For 12 films with (001) faces that contain fluorine, the surface energy and mean nearest-neighbour distance were calculated in VASP 6.6.1 at the PBEsol level and are listed in the table.

```
crystal       crystal structure    film  surface energy (J/m²)  mean nearest-neighbour distance (Å)
RbLiF2(001)                C2/c  11.6 Å                  0.401                               2.0449
ZnF2(001)                rutile   4.7 Å                  0.793                               1.8771
SnF2(001)              P4_12_12  10.2 Å                  0.194                               2.1024
KF(001)               rock salt  21.2 Å                  0.192                               2.6437
LiF(001)              rock salt  10.0 Å                  0.352                               1.9886
Li2PtF6(001)           P4_2/mnm   9.2 Å                  0.322                               1.9325
ZrNF(001)                P2_1/c  10.6 Å                  2.094                               2.0710
MgF2(001)                  Pa-3   4.9 Å                  0.790                               1.9208
RbF(001)              rock salt  11.2 Å                  0.160                               2.7622
NaPF6(001)                Fm-3m   3.9 Å                  0.104                               1.7060
NaBiF6(001)               Fm-3m   4.3 Å                  0.087                               2.0477
RbSO2F(001)              P2_1/m   6.8 Å                  0.065                               1.8258
```

In this set, the surface energy does not follow the mean nearest-neighbour distance in any clear way. RbLiF2(001) and ZrNF(001) have nearly the same mean nearest-neighbour distance (2.0449 Å and 2.0710 Å) but clearly different surface energies (0.401 J/m² and 2.094 J/m²). The surface energy is highest for ZrNF(001) and lowest for RbSO2F(001), with values of 2.094 J/m² and 0.065 J/m².